The table lists the work function and density of states near the Fermi level of 9 films with (100) faces, calculated with WC in SIESTA. Before these calculations, the geometries were relaxed with r2SCAN.

| crystal | crystal structure | film | work function (eV) | DOS within 0.2 eV of the Fermi level (states/eV per atom) |
|---|---|---|---|---|
| VO2(100) | Pnma | 13.9 Å | 5.603 | 0.4 |
| Cu3SbSe4(100) | I-42m | 5.6 Å | 5.152 | 0.5 |
| TiTaSi2Ge2(100) | C2 | 8.5 Å | 4.245 | 0.6 |
| W2MoSi6(100) | Fmmm | 4.5 Å | 4.492 | 0.6 |
| ZrTiSi3Ge(100) | C2 | 6.5 Å | 3.950 | 0.6 |
| SrCu2O3(100) | Cmmm | 5.9 Å | 3.986 | 0.6 |
| Ba2Bi(100) | I4/mmm | 7.8 Å | 1.351 | 0.7 |
| LaOs2Si2(100) | I4/mmm | 8.4 Å | 4.020 | 0.9 |
| WMo2(100) | Fmmm | 7.8 Å | 3.749 | 1.0 |

- The density of states near the Fermi level broadly decreases as the work function increases across the table.
- LaOs2Si2(100) is an exception: its work function is larger than that of ZrTiSi3Ge(100) (4.020 eV against 3.950 eV), yet its density of states near the Fermi level is higher (0.9 states/eV per atom against 0.6 states/eV per atom).
- At the top of the density of states near the Fermi level scale stands WMo2(100) with 1.0 states/eV per atom, at the bottom VO2(100) with 0.4 states/eV per atom.